For 11 crystals of space group Pmm2, we calculated the formation energy and density with revPBE in SIESTA, and the results are gathered in the table below.

```
crystal      formation energy (eV/atom)  density (g/cm³)
KScTeS                          -1.3735            2.659
CaCdSeS                         -1.2543            3.450
Zr3Ti4VSi8                      -0.4644            4.735
CdSnSeS                         -0.4045            4.233
Ti2W2Si3Ge                      -0.2168            8.423
BC2N                            -0.2129            3.358
TaWSiN                          -0.1850           12.485
Ni3Cu2AgGe2                      0.0060            8.675
GaCuAg5Sn                        0.0173            8.932
Ni3Cu2AgSn2                      0.0371            9.104
In2Ni3Cu2Ag                      0.0507            9.028
```

For the density, the two extremes are TaWSiN, at 12.485 g/cm³, and KScTeS, at 2.659 g/cm³. Crystals with a higher density mostly have a higher formation energy as well, although this is a tendency rather than a strict rule.

Compare Zr3Ti4VSi8 with BC2N. Although the density of Zr3Ti4VSi8 (4.735 g/cm³) is higher than that of BC2N (3.358 g/cm³), the formation energy of Zr3Ti4VSi8 (-0.4644 eV/atom) is lower than that of BC2N (-0.2129 eV/atom). For the 3 crystals that contain sulfur, the mean density comes to 3.447 g/cm³. The remaining crystals average 8.092 g/cm³.